The table below lists minimum direct gap, surface energy, ionisation energy and electron affinity for 18 films that contain nitrogen, calculated with HSE06 in the unnamed plane-wave code.

```
crystal         crystal structure    film  minimum direct gap (eV)  surface energy (J/m²)  ionisation energy (eV)  electron affinity (eV)
ZnAlNO(100)                Pca2_1   8.2 Å                      3.2                   1.60                     6.2                    3.15
CdCN2(11-20)                 R-3m  12.3 Å                      3.4                   0.45                     5.6                    2.24
HC2N3(110)                 Cmc2_1   7.7 Å                      4.8                   0.36                     7.4                    2.96
TaZn2N3(100)               Cmc2_1   9.7 Å                      3.8                   0.99                     6.2                    2.75
CdGeN2(010)                Pna2_1  10.3 Å                      2.3                   1.56                     6.3                    4.19
ZrZnN2(11-20)                P3m1   4.9 Å                      2.9                   1.64                     4.7                    1.91
Ca2PN3(001)                  Cmce   5.6 Å                      3.1                   1.20                     4.6                    1.51
Ba2ZnAsN(010)              P2_1/m   6.2 Å                      0.8                   0.84                     3.3                    2.50
Ba3ZnN2O(110)              P4/mmm  11.5 Å                      1.3                   0.33                     2.7                    1.40
MgZn2N2(10-11)              P-3m1  12.8 Å                      1.3                   1.05                     4.3                    2.96
La2SeNF(110)                 C2/m  15.1 Å                      3.1                   0.82                     4.9                    1.88
Mg3N2(10-10)             P6_3/mmc   9.0 Å                      1.2                   1.37                     3.9                    2.65
ZnCN2(110)                  I-42d  12.4 Å                      4.8                   0.34                     6.9                    2.42
CdSiN2(010)                Pna2_1  13.3 Å                      3.0                   1.83                     6.2                    3.54
Hf2CN4(10-11)               P-3m1   5.7 Å                      4.0                   0.88                     6.3                    2.33
MgCN2(11-20)             P6_3/mmc   8.1 Å                      4.3                   0.74                     5.9                    1.64
Mg2SbN3(110)               Cmc2_1  15.4 Å                      2.4                   1.76                     6.2                    3.72
GeN2(001)                    Pa-3   7.0 Å                      2.8                   1.85                     5.5                    3.29
```

Mean minimum direct gap is 4.3 eV for the 5 crystals that contain carbon and 2.4 eV for the rest. Ionisation energy and minimum direct gap tend to rise together: where ionisation energy is higher, minimum direct gap is usually larger. CdGeN2(010) and CdCN2(11-20) run against this tendency. CdGeN2(010) has the higher ionisation energy, 6.3 eV against 5.6 eV, yet its minimum direct gap is smaller: 2.3 eV against 3.4 eV.